## Results for crystals that contain cadmium: effective electron mass and band gap

Scope: 8 crystals that contain cadmium. Quantities: effective electron mass and band gap. Method: PBEsol+D3(BJ), run in GPAW. The crystal structures were relaxed beforehand with a different method, PBE.

| crystal | structure | electron mass (mₑ) | band gap (eV) |
|---|---|---|---|
| MgZnCd2O4 | Pm | 0.123 | 0.42 |
| Mg3Cd3Te5Se | P3m1 | 0.108 | 1.03 |
| MgZn2CdS4 | Pm | 0.170 | 1.76 |
| Cd8TeSe3S4 | P3m1 | 0.065 | 0.39 |
| Mg3Zn2CdO6 | Cm | 0.243 | 1.28 |
| MgZnCdHgSe4 | Pm | 0.064 | 0.47 |
| MgZn2CdS4 | P3m1 | 0.164 | 1.46 |
| Zn5CdSe2S4 | P3m1 | 0.121 | 1.16 |

As a rule, the effective electron mass is larger for the crystals whose band gap is larger. Mg3Cd3Te5Se departs from the tendency relative to MgZnCd2O4: a larger band gap (1.03 eV against 0.42 eV) with a smaller effective electron mass (0.108 mₑ against 0.123 mₑ).

Calculated with PBEsol+D3(BJ), band gaps usually come out below the measured values. Caveat: these results do not establish that every crystal here can be made. Some exist only on paper.